Calculated formation energy, density and volume per atom for crystals that contain indium

Listed here are 10 crystals that contain indium with their formation energy, density and volume per atom. These are calculated values, obtained with vdW-DF-cx in SIESTA, not measurements. The mean atomic mass needs no calculation of this kind, since it is fixed by the formula of each crystal.

```
crystal     structure  formation energy (eV/atom)  density (g/cm³)  mean atomic mass (u)  volume per atom (Å³)
In6Bi2Sb3P         Cm                      -0.009              6.0                125.26                 34.91
Ga2In2SbP3       Amm2                      -0.164              4.8                 72.97                 25.50
GaInP2           R-3m                      -0.032              5.3                 61.62                 19.13
Al2InNi          P2/m                       0.022              5.7                 56.87                 16.59
GaInO2           Cmmm                      -1.333              5.0                 54.14                 18.08
Mn3InAuO8          Cm                      -1.598              6.9                 46.51                 11.18
Na5In3O4         C2/m                      -1.112              4.1                 43.62                 17.72
Na5InS4        P2_1/m                      -1.220              2.5                 35.80                 23.60
Sc5InN6          C2/m                      -1.988              5.1                 35.30                 11.54
Al5InN6          C2/m                      -1.213              5.0                 27.81                  9.25
```

As a rule, crystals with a higher formation energy also have a higher mean atomic mass, though the tendency is not strict. Al5InN6 and Mn3InAuO8 show an exception. The formation energy is higher for Al5InN6 (-1.213 eV/atom, against -1.598 eV/atom for Mn3InAuO8), yet the mean atomic mass of Al5InN6 is lower: 27.81 u against 46.51 u.